Crystals of space group P-6m2 that contain tin, computed volume per atom and formation energy

Calculated values of volume per atom and formation energy for 14 crystals of space group P-6m2 that contain tin follow. Method: r2SCAN. Program: unnamed code.

| crystal | volume per atom (Å³) | formation energy (eV/atom) |
|---|---|---|
| GeSnO4 | 24.446 | -1.4743 |
| SnSiO4 | 22.212 | -2.1458 |
| Pt2SnBi | 21.593 | -0.4138 |
| Pd2SnBi | 21.334 | -0.3817 |
| InAu6Sn | 18.920 | -0.0582 |
| InAg6Sn | 18.598 | -0.0121 |
| Ti12TlSnPb2 | 18.192 | -0.1541 |
| Ti12TlCd2Sn | 17.869 | -0.0772 |
| Ti12GaIn2Sn | 17.491 | -0.2628 |
| Fe7Sn4 | 15.733 | 0.2277 |
| V3Fe3Sn2 | 14.728 | 0.0321 |
| InCu6Sn | 13.938 | 0.0092 |
| Cr6GeSn | 13.064 | 0.4034 |
| InNi6Sn | 12.562 | -0.0934 |

Where the volume per atom is larger, the formation energy is usually lower. InAu6Sn has a larger volume per atom than Ti12GaIn2Sn (18.920 Å³ against 17.491 Å³). Its formation energy is nevertheless higher: -0.0582 eV/atom against -0.2628 eV/atom.

Likewise, Fe7Sn4 has a larger volume per atom than InNi6Sn (15.733 Å³, 12.562 Å³), and still its formation energy of 0.2277 eV/atom is higher than the -0.0934 eV/atom found for InNi6Sn. InCu6Sn 0.0092 eV/atom, InAg6Sn -0.0121 eV/atom, InAu6Sn -0.0582 eV/atom: one element replaced down the group, the formation energy down at each step. Of all entries, Cr6GeSn shows the highest formation energy (0.4034 eV/atom) and SnSiO4 the lowest formation energy (-2.1458 eV/atom).